## Table of density and mean nearest-neighbour distance for crystals that contain zirconium

The calculations used LDA as implemented in VASP 6.6.1. They were carried out for 18 crystals that contain zirconium. The table gives the resulting density and mean nearest-neighbour distance. Unlike the other columns, the mean atomic mass is fixed by the formula.

| crystal | structure | density (g/cm³) | mean atomic mass (u) | mean nearest-neighbour distance (Å) |
|---|---|---|---|---|
| ZrSiC2 | R3m | 4.594 | 36 | 1.96 |
| ZrSeSN2 | I-4m2 | 4.973 | 46 | 2.09 |
| ZrVSi2 | P4/mmm | 5.016 | 50 | 2.53 |
| ZrSeS | P-6m2 | 5.052 | 67 | 2.62 |
| Sr2ZrHfS2O4 | I4/m | 5.823 | 57 | 2.31 |
| ZrTi2O | Cmmm | 6.008 | 51 | 2.11 |
| ZrHfTi2Si4 | Pm | 6.407 | 60 | 2.50 |
| Zr2HfSe6 | P-3m1 | 6.955 | 93 | 2.74 |
| SrZrTiPbO6 | I-4 | 7.007 | 53 | 2.09 |
| ZrHfCo4Si4 | Cmmm | 8.010 | 62 | 2.33 |
| ZrHf2SiO8 | Amm2 | 8.148 | 50 | 1.90 |
| ZrIn3N4 | Pm-3m | 8.203 | 61 | 2.32 |
| ZrHf2TiO8 | I-4 | 8.239 | 52 | 1.96 |
| Zr2Ru3MoSi3 | Amm2 | 8.329 | 74 | 2.51 |
| ZrTiPb2O6 | I4/m | 8.545 | 65 | 2.09 |
| Zr2HfCN2 | I4/mmm | 9.439 | 67 | 2.26 |
| Zr2HfN3 | P-3m1 | 9.732 | 67 | 2.24 |
| ZrW | Cmmm | 13.010 | 138 | 2.82 |

The largest mean nearest-neighbour distance in the table belongs to ZrW, with 2.82 Å. The smallest belongs to ZrHf2SiO8, with 1.90 Å. Where the mean atomic mass is higher, the mean nearest-neighbour distance is mostly larger too. ZrTiPb2O6 does not fit this pattern when set beside ZrVSi2. Its mean atomic mass is higher, 65 u against 50 u. Its mean nearest-neighbour distance is smaller, 2.09 Å against 2.53 Å.